Calculations with PBEsol in Quantum ESPRESSO 7.5 gave the density of states near the Fermi level, substitution energy and maximum atomic spin moment of the 10 manganese-doped crystals in this table.

| crystal | crystal structure | defect | DOS within 0.4 eV of the Fermi level (states/eV per atom) | substitution energy (eV) | max. spin moment of an atom (μB) |
|---|---|---|---|---|---|
| LiInAg2 | Heusler | Mn-doped, cell of 32 atoms | 0.32 | 1.4 | 4.0 |
| Pt | fcc | Mn-doped, cell of 27 atoms | 1.38 | -1.4 | 3.7 |
| Ni | fcc | Mn-doped, cell of 27 atoms | 1.43 | -0.4 | 2.9 |
| FeNi2 | I4/mmm | Mn-doped, cell of 27 atoms | 1.01 | 0.3 | 2.8 |
| Fe3Ni | Fm-3m | Mn-doped, cell of 32 atoms | 1.09 | 0.3 | 2.7 |
| TiCrN2 | P4/mmm | Mn-doped, cell of 32 atoms | 0.47 | 0.3 | 2.6 |
| Al3Ir | Cu3Au type | Mn-doped, cell of 32 atoms | 0.35 | 1.7 | 2.1 |
| Co3Mo | P6_3/mmc | Mn-doped, cell of 24 atoms | 1.07 | 0.9 | 1.8 |
| TiVSi4 | Amm2 | Mn-doped, cell of 36 atoms | 0.48 | 1.7 | 1.3 |
| Ti3CN2 | Immm | Mn-doped, cell of 30 atoms | 0.37 | 3.3 | 0.8 |

Crystals with a higher density of states near the Fermi level mostly have a lower substitution energy. Mn-doped Co3Mo and Mn-doped TiCrN2 go against it. Although the density of states near the Fermi level of Mn-doped Co3Mo (1.07 states/eV per atom) is higher than that of Mn-doped TiCrN2 (0.47 states/eV per atom), its substitution energy (0.9 eV) is higher than the 0.3 eV of Mn-doped TiCrN2. Compare Mn-doped Ti3CN2 with Mn-doped LiInAg2 as well. The density of states near the Fermi level of Mn-doped Ti3CN2 is higher (0.37 states/eV per atom versus 0.32 states/eV per atom), while its substitution energy is higher (3.3 eV versus 1.4 eV), which is another exception. The highest density of states near the Fermi level belongs to Mn-doped Ni, at 1.43 states/eV per atom, and the lowest density of states near the Fermi level to Mn-doped LiInAg2, at 0.32 states/eV per atom. Defect energies here are for neutral defects, with atoms exchanged with the pure elements.